The following table lists 17 films with (001) faces together with their ionisation energy, band gap and electron affinity, values that were obtained from LDA calculations carried out in CP2K 2026.2. Structural relaxation had been performed earlier with PBE, and the resulting crystal structures were used as they were.

```
crystal       crystal structure              film  ionisation energy (eV)  band gap (eV)  electron affinity (eV)
ZrTiO4(001)                P2/c             7.7 Å                   6.513           2.33                   4.182
MgSiO3(001)                C2/m            22.2 Å                   6.400           2.43                   3.970
AlGaS3(001)                C2/m             6.9 Å                   6.656           1.67                   4.989
Si(001)                    C2/m  11.1 Å, H-capped                   4.957           1.07                   3.883
MgTiO3(001)                C2/m            11.8 Å                   8.380           2.28                   6.101
ScGaO3(001)                C2/m            11.7 Å                   6.966           2.31                   4.661
Mg2ZnO3(001)               Immm            13.6 Å                   4.570           1.23                   3.342
ScAlO3(001)                C2/m            19.2 Å                   6.460           3.67                   2.788
Sc5PN4(001)                I4/m             4.8 Å                   4.595           0.43                   4.163
La2SO6(001)                C2/c             4.0 Å                   5.627           4.26                   1.370
ZrO2(001)              I4_1/amd             5.4 Å                   6.219           3.34                   2.884
KSbSe2(001)                P2/c            18.8 Å                   5.083           0.96                   4.126
TiO2(001)                  Pnma             4.5 Å                   6.582           1.94                   4.644
Sc2AlN3(001)               Immm             9.2 Å                   3.650           0.85                   2.796
Sc4InN5(001)               I4/m             9.1 Å                   4.365           1.10                   3.269
Si2Ge(001)                 C2/m  22.5 Å, H-capped                   4.159           0.53                   3.633
Al2O3(001)                 C2/m            11.0 Å                   6.877           2.58                   4.293
```

Within this set, MgTiO3(001) has the highest ionisation energy, at 8.380 eV, whereas Sc2AlN3(001) has the lowest ionisation energy, at 3.650 eV. On the whole, crystals with a higher ionisation energy also tend to have a larger electron affinity, although the tendency is not without exceptions. The comparison between ScAlO3(001) and Sc5PN4(001) does not fit this picture. The ionisation energy of ScAlO3(001) is 6.460 eV, higher than the 4.595 eV of Sc5PN4(001), but the electron affinity of ScAlO3(001) is smaller, at 2.788 eV compared with 4.163 eV. Another case runs against the trend. Although the ionisation energy of La2SO6(001) is higher than that of Si2Ge(001) (5.627 eV versus 4.159 eV), the electron affinity of La2SO6(001) is smaller, at 1.370 eV compared with 3.633 eV. For the 3 crystals that contain nitrogen, the ionisation energy averages 4.203 eV, whereas for the remaining crystals it averages 6.104 eV.